## Computed band gap, ionisation energy and electron affinity for a set of films that contain oxygen

The table below lists the band gap, ionisation energy and electron affinity of 18 films that contain oxygen, all calculated with SCAN in VASP. Before these calculations, the crystal structures were relaxed with PBE.

```
crystal          crystal structure                    film  band gap (eV)  ionisation energy (eV)  electron affinity (eV)
TaNO(001)                   P2_1/c                  10.3 Å           2.12                    7.22                   5.104
Mg2ZnO3(001)                  Immm                  18.1 Å           1.92                    4.60                   2.683
TiSnO4(110)                 I4_1md                   9.5 Å           2.75                    8.19                   5.442
Si5Te2O8(001)                    –  9 Å, Te at the surface           1.85                    5.90                   4.054
Si5S2O8(001)                     –   9 Å, S at the surface           3.26                    7.38                   4.123
GeSnO4(010)                   Cmmm                  10.0 Å           1.12                    7.53                   6.415
Si4SeO7(010)                     –  9 Å, Se at the surface           1.03                    5.95                   4.929
RhAgO2(11-20)                 R-3m                   6.2 Å           0.42                    4.71                   4.289
NaAlO2(010)                 Pna2_1                  10.6 Å           3.49                    5.94                   2.448
SrHfO3(100)                 I4/mcm                   5.8 Å           4.05                    5.56                   1.508
LuGa3O6(0001)                    –  9 Å, Lu at the surface           2.09                    3.15                   1.060
Si5Se2O8(001)                    –  9 Å, Se at the surface           2.79                    6.76                   3.971
Ga2O3(0001)                      –  9 Å, Ga at the surface           3.17                    7.23                   4.056
LaLu2YO6(11-20)                  –   8 Å, Y at the surface           3.13                    4.67                   1.545
MgAlGaO4(11-20)                R3m                   6.3 Å           2.95                    6.46                   3.507
LaOF(110)             half-Heusler                  10.2 Å           4.25                    4.92                   0.670
TiSiO4(010)                   Cmmm                  15.9 Å           1.25                    7.89                   6.636
In2O3(10-11)                  R-3c                   9.2 Å           1.24                    6.95                   5.711
```

The largest band gap in the table belongs to LaOF(110), at 4.25 eV, and the smallest band gap to RhAgO2(11-20), at 0.42 eV. Sorting the table by band gap reveals a broad trend: crystals with a larger band gap mostly have a smaller electron affinity. The rule does not hold for every pair. Si5S2O8(001) has a larger band gap than LuGa3O6(0001) (3.26 eV against 2.09 eV), yet a larger electron affinity (4.123 eV against 1.060 eV). The same holds for TiSnO4(110) compared with Si5Te2O8(001). Although TiSnO4(110) has a larger band gap (2.75 eV versus 1.85 eV), its electron affinity of 5.442 eV is larger than the value of 4.054 eV for Si5Te2O8(001). TaNO(001) and LuGa3O6(0001) have nearly the same band gap, 2.12 eV and 2.09 eV, yet their electron affinities differ clearly: 5.104 eV against 1.060 eV.